The table lists mean nearest-neighbour distance and band gap for 15 crystals of space group R3 that contain tin, calculated with PBE in Quantum ESPRESSO.

| crystal | mean nearest-neighbour distance (Å) | band gap (eV) |
|---|---|---|
| TiCd2SnO6 | 2.0408 | 2.1 |
| Li2MoSnO6 | 1.9474 | 2.1 |
| LiSn2SbO6 | 2.0925 | 1.5 |
| CsKSnH6O6 | 1.3105 | 3.4 |
| LiTiSnSbO6 | 2.0271 | 1.8 |
| Li2WSnO6 | 1.9591 | 2.7 |
| Sn3PO4F3 | 1.8624 | 3.9 |
| Ge3Sn3P8 | 2.4199 | 0.2 |
| InCuSn2O6 | 2.0623 | 0.0 |
| AlCuSn2O6 | 1.9993 | 0.0 |
| GaCuSn2O6 | 2.0292 | 0.0 |
| Si3Sn | 2.4301 | 0.3 |
| Mg2TiSnO6 | 1.9892 | 3.1 |
| Ge3Sn3N8 | 1.9105 | 0.5 |
| Mg2SiSnO6 | 1.8959 | 3.4 |

Band gap tends to be smaller where mean nearest-neighbour distance is larger. One exception: the mean nearest-neighbour distance of LiSn2SbO6 is larger than that of AlCuSn2O6, 2.0925 Å against 1.9993 Å, yet its band gap, 1.5 eV, is larger than 0.0 eV. Band gap averages 0.0 eV over the 3 crystals that contain copper and 2.1 eV over the remaining ones. Mean nearest-neighbour distance is almost the same for TiCd2SnO6 and GaCuSn2O6, 2.0408 Å and 2.0292 Å, while band gap differs clearly: 2.1 eV against 0.0 eV.